**Density and minimum direct gap calculated for crystals that contain nitrogen**

The following table reports calculated density and minimum direct gap for 12 crystals that contain nitrogen, obtained with SCAN in VASP 6.6.1. Unlike the other columns, the mean atomic mass does not result from the calculations and is obtained from the formula alone.

```
crystal     structure  mean atomic mass (u)  density (g/cm³)  minimum direct gap (eV)
NaGeNO            R3m                  31.4             3.05                     0.81
Si2N2O         Cmc2_1                  20.0             2.82                     5.60
AlIn5N6          P31m                  57.1             6.53                     0.58
ScBN2             R3m                  20.9             3.47                     2.96
Sc3Al2GaN6         Cm                  28.5             3.90                     3.17
GaInN2           R-3m                  53.1             8.04                     1.09
MgTiN2           R-3m                  25.0             4.28                     1.70
MgZrN2           R-3m                  35.9             5.23                     2.47
MgHfN2           R-3m                  57.7             8.69                     2.73
GaN         NiAs type                  41.9             7.24                     2.13
In2BN3           P3m1                  47.1             6.33                     0.48
Al2BN3           P3m1                  17.8             3.31                     5.02
```

A higher mean atomic mass is, for most of the crystals, accompanied by a higher density. Comparing NaGeNO and ScBN2 shows a deviation from this behaviour, since NaGeNO combines a higher mean atomic mass (31.4 u against 20.9 u) with a density that is lower (3.05 g/cm³ against 3.47 g/cm³). The comparison between NaGeNO and ScBN2 is settled by the space each atom occupies. With a volume per atom of 17.11 Å³ against 10.02 Å³, the atoms of NaGeNO are spread more widely, so that NaGeNO is the less dense crystal even though its atoms are heavier, since density is mean atomic mass over volume per atom. Values of the density span the interval between 2.82 g/cm³, found for Si2N2O, and 8.69 g/cm³, found for MgHfN2. The 3 crystals that contain indium have a mean density of 6.97 g/cm³, compared with 4.67 g/cm³ for the remaining crystals. Each step down the group in the series MgTiN2 4.28 g/cm³, MgZrN2 5.23 g/cm³, MgHfN2 8.69 g/cm³ is accompanied by an increase in the density.